**Crystals that contain tin: formation energies**

For 14 crystals that contain tin, the formation energies were calculated with PBE, using CP2K. The results are given in the following table. The mean atomic mass requires no calculation of the kind described here. It is fixed by the formula.

| crystal | structure | mean atomic mass (u) | formation energy (eV/atom) |
|---|---|---|---|
| Hf4AlNi4Sn | P4/m | 109.44 | -0.632 |
| Fe5SnB2 | I4/mcm | 52.44 | -0.036 |
| Si3Ge5Sn2 | I-4m2 | 68.48 | 0.087 |
| LiCuSn2 | P-3m1 | 76.98 | -0.109 |
| ZrSnH4 | R-3m | 35.66 | -0.038 |
| SnSb | NiAs type | 120.23 | 0.050 |
| Si3Ge4Sn | Pmm2 | 61.69 | 0.063 |
| Si4Ge6SnPb | C222 | 72.84 | 0.123 |
| In2Sn | antifluorite | 116.12 | 0.054 |
| SnPb2TeS2 | I4mm | 120.80 | -0.412 |
| InSn2Sb | Heusler | 118.50 | 0.100 |
| Si3Ge9Sn4 | Cm | 75.80 | 0.093 |
| Cs2SnPbCl6 | P4/mmm | 80.44 | -1.549 |
| Ta3SnO6 | P6_3/mcm | 75.76 | -2.217 |

Among these crystals the formation energy is highest for Si4Ge6SnPb (0.123 eV/atom) and lowest for Ta3SnO6 (-2.217 eV/atom). No clear connection between the mean atomic mass and the formation energy is apparent in these data.